This table contains densities of states near the Fermi level of 15 crystals of space group P4/mmm. The values come from PBE calculations run in FLEUR. Relaxation of the structures had been done separately with PBEsol. The mean atomic mass is not a calculated result. It follows from the chemical formula.

| crystal | DOS within 0.2 eV of the Fermi level (states/eV per atom) | mean atomic mass (u) |
|---|---|---|
| ZrTiN2 | 0.41 | 41.78 |
| TiNbN2 | 0.46 | 42.20 |
| Mn3NiP | 0.87 | 50.90 |
| RbLaTi2S6 | 0.20 | 51.25 |
| NiMoSi2 | 0.37 | 52.70 |
| Sc6GaBiC2 | 0.50 | 57.25 |
| GaFe2Co3 | 0.50 | 59.70 |
| BaTi2PbS6 | 0.27 | 63.26 |
| YScAs2 | 0.12 | 70.93 |
| Fe5CoNiPt | 0.97 | 73.99 |
| TiRu2Mo | 0.75 | 86.49 |
| Cd2Hg2SO3 | 0.14 | 88.26 |
| YPbPS | 0.07 | 89.78 |
| InAg6Au | 0.27 | 119.88 |
| PtMo | 0.88 | 145.52 |

No clear relation between mean atomic mass and density of states near the Fermi level is seen in this table. Of the crystals listed, 4 contain sulfur. Their mean density of states near the Fermi level is 0.17 states/eV per atom, against 0.55 states/eV per atom for the others. With almost equal mean atomic mass values, 50.90 u for Mn3NiP and 51.25 u for RbLaTi2S6, the two differ clearly in density of states near the Fermi level: 0.87 states/eV per atom against 0.20 states/eV per atom.